### Mean nearest-neighbour distance and band gap across crystals that contain sulfur

The table below lists mean nearest-neighbour distance and band gap for 7 crystals that contain sulfur. All values were calculated with PBEsol in the unnamed plane-wave code.

<table>
<tr><th>crystal</th><th>mean nearest-neighbour distance (Å)</th><th>band gap (eV)</th></tr>
<tr><td>BaTiS2O (P4/mmm)</td><td>2.38</td><td>0.16</td></tr>
<tr><td>TaInS2 (P-6m2)</td><td>2.54</td><td>0.00</td></tr>
<tr><td>Cr4InAuS8 (F-43m)</td><td>2.38</td><td>0.00</td></tr>
<tr><td>Mg3Zn3SeS5 (P3m1)</td><td>2.37</td><td>1.81</td></tr>
<tr><td>ScTaS2 (P-6m2)</td><td>2.48</td><td>0.00</td></tr>
<tr><td>AlGaAg2S4 (Aem2)</td><td>2.30</td><td>0.41</td></tr>
<tr><td>CdCu2SiS4 (Pmn2_1)</td><td>2.22</td><td>1.07</td></tr>
</table>

Band gap and mean nearest-neighbour distance mostly move in opposite directions. Where the band gap is larger, the mean nearest-neighbour distance is usually smaller. Mg3Zn3SeS5 and AlGaAg2S4 go against this. Mg3Zn3SeS5 has the larger band gap, 1.81 eV against 0.41 eV. Yet its mean nearest-neighbour distance is larger, 2.37 Å against 2.30 Å. With PBEsol, calculated band gaps usually come out smaller than measured ones.